We calculated the bulk modulus, elastic constant C11, longitudinal speed of sound and elastic constant C44 of 12 crystals that contain cadmium. The method was PBEsol, and the runs were done in VASP.

<table>
<tr><th>crystal</th><th>structure</th><th>bulk modulus (GPa)</th><th>C11 (GPa)</th><th>longitudinal speed of sound (km/s)</th><th>C44 (GPa)</th></tr>
<tr><td>Mg2ZnCdO4</td><td>P-4m2</td><td>122.50</td><td>189.8</td><td>6.0</td><td>52.14</td></tr>
<tr><td>HfCd2</td><td>cubic Laves</td><td>106.31</td><td>170.2</td><td>4.0</td><td>51.45</td></tr>
<tr><td>Zn3Cd2Se2S3</td><td>R3m</td><td>65.20</td><td>95.6</td><td>4.4</td><td>19.36</td></tr>
<tr><td>MgZnCd4S6</td><td>P3m1</td><td>62.60</td><td>86.7</td><td>4.5</td><td>16.09</td></tr>
<tr><td>CsCdCO3F</td><td>P-6m2</td><td>60.25</td><td>90.8</td><td>4.2</td><td>15.76</td></tr>
<tr><td>CdPbP2</td><td>P-4m2</td><td>57.03</td><td>90.3</td><td>3.8</td><td>32.92</td></tr>
<tr><td>Cd3HgSe3S</td><td>R3m</td><td>54.15</td><td>79.6</td><td>3.5</td><td>13.28</td></tr>
<tr><td>Cd4HgSe4S</td><td>R3m</td><td>53.49</td><td>78.4</td><td>3.5</td><td>13.16</td></tr>
<tr><td>CdSn2Te2Se</td><td>P3m1</td><td>52.71</td><td>81.5</td><td>3.5</td><td>25.99</td></tr>
<tr><td>HgCdSe2</td><td>P6_3mc</td><td>51.65</td><td>72.3</td><td>3.2</td><td>12.08</td></tr>
<tr><td>CdTe</td><td>P6_422</td><td>47.37</td><td>65.7</td><td>3.3</td><td>19.01</td></tr>
<tr><td>ZnCdTe2</td><td>R3m</td><td>44.89</td><td>71.2</td><td>3.4</td><td>15.76</td></tr>
</table>

Mg2ZnCdO4 has the highest longitudinal speed of sound here, 6.0 km/s. HgCdSe2 has the lowest, 3.2 km/s. Put the longitudinal speed of sound next to the bulk modulus. Where the longitudinal speed of sound is higher, the bulk modulus is mostly higher as well. Not every pair follows this. For MgZnCd4S6, the longitudinal speed of sound is 4.5 km/s, above the 4.0 km/s of HfCd2. But the bulk modulus of MgZnCd4S6 is 62.60 GPa, which is lower than the 106.31 GPa of HfCd2. Take the 4 crystals that contain zinc as one group. Their longitudinal speed of sound averages 4.6 km/s. Everything else averages 3.6 km/s.